Crystals of space group Immm: calculated densities of states near the Fermi level

For 10 crystals of space group Immm, the densities of states near the Fermi level given in the table were obtained from PBE calculations performed with FLEUR MaX-R8.1. The geometries were taken from earlier relaxations performed with PBEsol. Unlike the other columns, the mean atomic mass was obtained from the formula rather than from the calculations.

\begin{tabular}{lrr}
\hline
crystal & DOS within 0.2 eV of the Fermi level (states/eV per atom) & mean atomic mass (u) \\
\hline
CoNi2Si6 & 0.147 & 38 \\
TaNb2C3 & 0.329 & 67 \\
Zr2HfN3 & 0.318 & 67 \\
Al6Co2Pt & 0.593 & 53 \\
Al4Cu & 0.402 & 34 \\
AlCo2Rh & 0.962 & 62 \\
CoRu3 & 1.382 & 91 \\
ZnCd2TeSe2 & 0.229 & 96 \\
CoNi2Sn6 & 0.396 & 99 \\
AlW2N3 & 0.259 & 73 \\
\hline
\end{tabular}

The highest density of states near the Fermi level in the table is found for CoRu3, at 1.382 states/eV per atom, and the lowest for CoNi2Si6, at 0.147 states/eV per atom. The density of states near the Fermi level does not follow the mean atomic mass in any evident way across this set. For the 5 crystals that contain cobalt, the mean density of states near the Fermi level amounts to 0.696 states/eV per atom, whereas the other crystals have a mean of 0.307 states/eV per atom.